Listed here are 9 point defects in crystals that contain hafnium with their distance to the site's neighbours and change in volume per atom. These are calculated values, obtained with CHGNet 0.3.0+D3(BJ) in the chgnet package, not measurements.

| crystal | crystal structure | defect | mean distance to neighbours (Å) | change in volume (%) |
|---|---|---|---|---|
| SrHfSb2Te2 | Pmm2 | P-doped, −0.75% biaxial strain in the (100) plane, cell of 24 atoms | 3.349 | 0.9 |
| HfZn2SnO6 | R3 | Sb-doped, cell of 40 atoms | 2.027 | 0.2 |
| HfSe2 | CdI2 type | 25% N, −0.5% biaxial strain in the (0001) plane | 2.164 | -10.5 |
| ZrHfSe2S2 | P3m1 | P-doped, cell of 24 atoms | 2.531 | -0.2 |
| HfS3 | P2_1/m | Te-doped, cell of 32 atoms | 2.908 | 1.3 |
| ZrHfSeS3 | P3m1 | Cl-doped, cell of 24 atoms | 2.648 | 0.0 |
| Hf5Se8S2 | P3m1 | 12.5% Sb | 2.898 | 1.0 |
| ZrHfSi2O8 | Cm | V-doped, cell of 36 atoms | 1.957 | 2.3 |
| HfSnSe3S | P3m1 | N-doped, cell of 24 atoms | 2.153 | -2.6 |

Knowing the change in volume per atom of a crystal here tells one little about its distance to the site's neighbours. Among these crystals the change in volume per atom is largest for V-doped ZrHfSi2O8 and smallest for HfSe2 with 25% N, with values of 2.3 % and -10.5 %. Of the crystals listed, 5 contain selenium. Their mean change in volume per atom is -2.5 %, while that of the others is 1.2 %.